Calculated change in volume per atom and maximum atomic spin moment of point defects in crystals that contain tin

We report the calculated change in volume per atom and maximum atomic spin moment of 8 point defects in crystals that contain tin. All values come from r2SCAN runs in the unnamed code.

\begin{tabular}{lrrrr}
\hline
crystal & crystal structure & defect & change in volume (\%) & max. spin moment of an atom (μB) \\
\hline
Sr4SnO6 & R-3c & Bi-doped, cell of 44 atoms & 1.7 & 0.145 \\
SiSn6O8 & F-43m & Fe-doped, cell of 60 atoms & 0.1 & 3.815 \\
Ge2SnO6 & C2 & Bi-doped, cell of 36 atoms & 1.3 & 0.195 \\
MoSnO4 & I4\_1md & Ta-doped, cell of 24 atoms & 0.9 & 1.668 \\
Ba2SnO4 & I4/mmm & Nb-doped, cell of 35 atoms & 0.1 & 0.534 \\
SrSnO3 & Imma & V-doped, cell of 30 atoms & -2.1 & 0.857 \\
SnSiO4 & I-4 & Bi-doped, cell of 30 atoms & 6.4 & 0.174 \\
HfSnO4 & Pmma & 6.25\% N & 0.7 & 0.676 \\
\hline
\end{tabular}

Crystals with a larger change in volume per atom tend to have a smaller maximum atomic spin moment. Ta-doped MoSnO4 departs from this trend: its change in volume per atom of 0.9 % exceeds the 0.1 % of Nb-doped Ba2SnO4, yet its maximum atomic spin moment of 1.668 μB is larger than the 0.534 μB of Nb-doped Ba2SnO4.